The volume per atom, effective hole mass and minimum direct gap of 12 crystals that contain carbon were computed with the unnamed code, using r2SCAN+D3(BJ)-ATM, and are shown in the following table.

```
crystal	structure	volume per atom (Å³)	hole mass (mₑ)	minimum direct gap (eV)
SeC2S2N2	Pnma	19.398	2.32	2.6
TiSiC2	R3m	11.621	1.36	1.7
ZnCdC2O6	R-3	10.299	1.72	4.8
HfAlCN	P3m1	11.085	0.29	0.4
Ga4C3	R-3m	12.225	0.37	1.5
H5SeC9ClO	P-1	11.442	5.98	1.3
TeH6C8	P2_1	11.934	2.71	2.2
CaZnC2O6	R-3	10.623	2.26	5.7
Te2H16C11	P-1	10.396	1.15	0.9
H16Se2C11	P-1	9.458	1.65	1.7
H4C9SN2	C2/m	10.659	2.35	0.8
C5Br4	P2_1/c	21.552	1.82	2.1
```

In this table, the effective hole mass and the volume per atom show no clear relation. Two crystals of nearly equal effective hole mass, SeC2S2N2 at 2.32 mₑ and H4C9SN2 at 2.35 mₑ, have a clearly different volume per atom, namely 19.398 Å³ and 10.659 Å³.

Calculations of this kind do not show whether all of these crystals can be made, and some of them exist only on paper.